**Point defects in crystals that contain magnesium: gap between filled and empty levels and distance to the site's neighbours**

This covers 8 point defects in crystals that contain magnesium. The gap between filled and empty levels and distance to the site's neighbours in the table were all obtained from r2SCAN+D3(BJ) calculations in VASP.

\begin{tabular}{lrrrr}
\hline
crystal & crystal structure & defect & gap between filled and empty levels (eV) & mean distance to neighbours (Å) \\
\hline
MgZnCl4 & P-4m2 & 3.12\% Se & 1.52 & 2.39 \\
MgGeP2 & I-42d & 25\% Ag & 0.00 & 2.48 \\
MgZnSe2 & R3m & 25\% P & 0.00 & 2.49 \\
MgI2 & CdI2 type & Se-doped, cell of 27 atoms & 0.81 & 2.65 \\
Mg2H2O3 & P-3m1 & N-doped, cell of 28 atoms & 1.17 & 2.16 \\
Mg2Al2Se5 & P-3m1 & In-doped, cell of 36 atoms & 1.57 & 2.58 \\
Mg8SiGe3 & Pm-3m & Bi-doped, cell of 24 atoms & 0.00 & 2.87 \\
Mg3ZnO4 & R-3m & 16.7\% Al & 0.00 & 1.95 \\
\hline
\end{tabular}

In this set, knowing the distance to the site's neighbours doesn't tell you much about the gap between filled and empty levels.